# Work function and mean nearest-neighbour distance across a set of films that contain silicon

We take 19 films that contain silicon and compare their work function and mean nearest-neighbour distance, calculated with PBE using GPAW.

```
crystal,crystal structure,film,work function (eV),mean nearest-neighbour distance (Å)
LiYAlSi2(100),Imm2,4.0 Å,3.4,2.5677
TiTaSi4(001),–,"9 Å, Ta at the surface",4.2,2.5624
NiPtSiGe(110),P4mm,7.1 Å,4.7,2.4410
TiPdSi2(010),P2_1/m,7.1 Å,4.5,2.4397
Ti2SiGe3(100),C2,8.7 Å,4.2,2.5773
TiTaSi2(11-20),R-3m,3.6 Å,4.4,2.4511
MoSiC2(11-20),P6_3mc,4.7 Å,4.6,1.8831
FeSi(10-10),–,"7 Å, Si at the surface",4.5,2.3340
InSiSn2(100),–,"11 Å, In at the surface",3.9,2.8417
W2Si2GeSn(110),–,"9 Å, Sn at the surface",4.4,2.6139
WSi2(0001),P6_222,13.3 Å,4.3,2.5139
Si6GeC(11-20),P3m1,5.5 Å,5.0,2.1863
SiGeC(010),C2/m,5.1 Å,4.5,1.7723
Ta2Si(101),I4/mcm,5.9 Å,3.9,2.5768
HfSi(001),Pnma,5.2 Å,4.1,2.5641
NiPtSi2(100),Pmn2_1,5.3 Å,4.7,2.3093
NiRuSiGe(100),P2_1,4.7 Å,4.4,2.4150
RhSi(001),P2_1/c,7.7 Å,4.6,2.4153
TaSiAs(100),P4/nmm,3.5 Å,4.8,2.4850
```

The mean nearest-neighbour distance spans from SiGeC(010), at 1.7723 Å, to InSiSn2(100), at 2.8417 Å. Work function and mean nearest-neighbour distance roughly move against each other: where the work function is larger, the mean nearest-neighbour distance is mostly smaller. Take TaSiAs(100) and FeSi(10-10): the work function is larger for TaSiAs(100) (4.8 eV against 4.5 eV), but the mean nearest-neighbour distance is larger (2.4850 Å against 2.3340 Å).